Results for films with (11-20) faces that contain fluorine: electron affinity and band gap

This table collects calculated electron affinity and band gap for 13 films with (11-20) faces that contain fluorine, obtained with r2SCAN in the unnamed plane-wave code.

| crystal | crystal structure | film | electron affinity (eV) | band gap (eV) |
|---|---|---|---|---|
| BaNiF6(11-20) | R-3m | 11.0 Å | 7.1 | 1.9 |
| GaInF6(11-20) | R-3 | 12.9 Å | 6.0 | 4.1 |
| Ca6Zn4S5F10(11-20) | – | 10 Å, Zn at the surface | 3.7 | 3.0 |
| Ca6Pb4S5F10(11-20) | – | 10 Å, Pb at the surface | 2.6 | 2.6 |
| KSrCO3F(11-20) | P-6m2 | 7.8 Å | 1.5 | 4.2 |
| KCaCO3F(11-20) | P-6m2 | 7.7 Å | 1.4 | 4.6 |
| Li2ClF(11-20) | P3m1 | 10.7 Å | 1.3 | 6.3 |
| RbSrCO3F(11-20) | P-6m2 | 13.2 Å | 1.3 | 4.3 |
| CaClF(11-20) | P6_3/mmc | 5.9 Å | 1.2 | 5.7 |
| KNaY2F8(11-20) | – | 8 Å, Na at the surface | 1.0 | 7.3 |
| Sr4Ca6S5F10(11-20) | – | 10 Å, Sr at the surface | 0.9 | 3.2 |
| KYF4(11-20) | – | 8 Å, K at the surface | 0.8 | 7.2 |
| CsKY2F8(11-20) | – | 8 Å, Cs at the surface | 0.6 | 7.2 |

The largest electron affinity in the table belongs to BaNiF6(11-20) (7.1 eV), the smallest to CsKY2F8(11-20) (0.6 eV). Where the band gap is larger, the electron affinity is usually smaller.

KCaCO3F(11-20) has a larger band gap than Sr4Ca6S5F10(11-20) (4.6 eV against 3.2 eV), yet its electron affinity is larger: 1.4 eV against 0.9 eV. The mean electron affinity is 1.1 eV among the 5 crystals that contain potassium and 3.0 eV among the others.